For 17 crystals of space group P6_3/mmc, the density and volume per atom were calculated with PBE using Quantum ESPRESSO, and the results are given below. No calculation is required for the mean atomic mass, which is fixed by the formula.

| crystal | density (g/cm³) | volume per atom (Å³) | mean atomic mass (u) |
|---|---|---|---|
| CoPtSi | 12.381 | 12.6 | 94 |
| InCu2 | 8.717 | 15.4 | 81 |
| NbMoN2 | 8.620 | 10.4 | 54 |
| NbMn2 | 8.526 | 13.2 | 68 |
| TaPbS2 | 8.476 | 22.1 | 113 |
| VMoN2 | 7.797 | 9.3 | 44 |
| Ti3Bi | 7.769 | 18.8 | 88 |
| Nb3AlC2 | 6.757 | 13.5 | 55 |
| CsHgSb | 5.967 | 42.2 | 152 |
| Zr2AlN | 5.623 | 16.5 | 56 |
| Zr3AlC2 | 5.611 | 16.0 | 54 |
| AsTe | 5.227 | 32.2 | 101 |
| Zr2Al3C4 | 4.754 | 12.1 | 35 |
| CsMgBr3 | 3.766 | 35.0 | 79 |
| AlAs | 3.740 | 22.6 | 51 |
| AlN | 3.405 | 10.0 | 20 |
| LiBC | 2.154 | 7.6 | 10 |

A tendency is seen for the mean atomic mass to be higher where the volume per atom is larger. Against this tendency, the mean atomic mass of AlAs (51 u) is lower than that of CoPtSi (94 u), even though the volume per atom of AlAs (22.6 Å³) is larger than that of CoPtSi (12.6 Å³). The largest volume per atom in the table is found for CsHgSb (42.2 Å³), the smallest for LiBC (7.6 Å³).